### Density of states near the Fermi level and work function computed for sheets that contain tellurium

This table lists the density of states near the Fermi level and work function of 6 sheets that contain tellurium, calculated with PBEsol in GPAW 26.7.0. Prior to these calculations, all structures had been relaxed using PBE+D3(BJ).

| crystal | form | DOS within 0.2 eV of the Fermi level (states/eV per atom) | work function (eV) |
|---|---|---|---|
| ZrHf2Te3Se3 | 2 layers | 0.204 | 4.98 |
| HfTeSe | 5 layers | 0.225 | 4.95 |
| ZrTeSe | parallel, Se over Te | 0.258 | 4.99 |
| HfTe2 | parallel, Te over a deeper Te | 0.275 | 4.76 |
| HfTe3 | 2 layers | 0.333 | 4.71 |
| SiTe2 | turned 180°, Te over Si | 0.468 | 4.79 |

In general, a higher density of states near the Fermi level is accompanied by a smaller work function, with some exceptions. One case that departs from this is ZrTeSe, whose density of states near the Fermi level of 0.258 states/eV per atom exceeds the 0.204 states/eV per atom of ZrHf2Te3Se3, while its work function of 4.99 eV is larger than the 4.98 eV of ZrHf2Te3Se3. Values of the density of states near the Fermi level lie between 0.204 states/eV per atom, for ZrHf2Te3Se3, and 0.468 states/eV per atom, for SiTe2. The mean density of states near the Fermi level is 0.229 states/eV per atom for the 3 crystals that contain selenium and 0.359 states/eV per atom for the rest of the table.